## Calculated density of states near the Fermi level and maximum atomic spin moment of crystals that contain nickel

The table lists the density of states near the Fermi level and maximum atomic spin moment of 13 crystals that contain nickel, calculated with PW91 in VASP 6.6.1. Structural relaxation was carried out earlier with a separate method, PBE.

```
crystal              DOS within 0.2 eV of the Fermi level (states/eV per atom)  max. spin moment of an atom (μB)
Fe7Ni (Im-3m)                                                            1.050                              2.50
Fe2Co3Ni2 (I4mm)                                                         1.020                              2.45
ZnFeNiAu (Pmm2)                                                          0.915                              2.72
Fe2CoNi (P2/m)                                                           1.013                              2.58
Co3Ni2W2 (I4mm)                                                          1.084                              1.71
MnFeNi3Pt3 (P4mm)                                                        0.790                              3.45
MnFeNi6 (P4/mmm)                                                         0.794                              3.30
FeNi (R-3m)                                                              0.929                              2.50
MnNi2Pt (Pmm2)                                                           0.989                              3.38
Fe2CoNiB4 (Pm)                                                           0.525                              0.80
Sc2Ni2Br3N3 (P-6m2)                                                      0.381                              0.83
FeNi2Ir (Pmm2)                                                           1.267                              2.78
Fe2Ni (I4/mmm)                                                           0.824                              2.48
```

- The maximum atomic spin moment is largest for MnFeNi3Pt3 and smallest for Fe2CoNiB4.
- In this table, the density of states near the Fermi level and the maximum atomic spin moment show no clear relation.
- The mean maximum atomic spin moment is 3.38 μB among the 3 crystals that contain manganese and 2.14 μB among the others.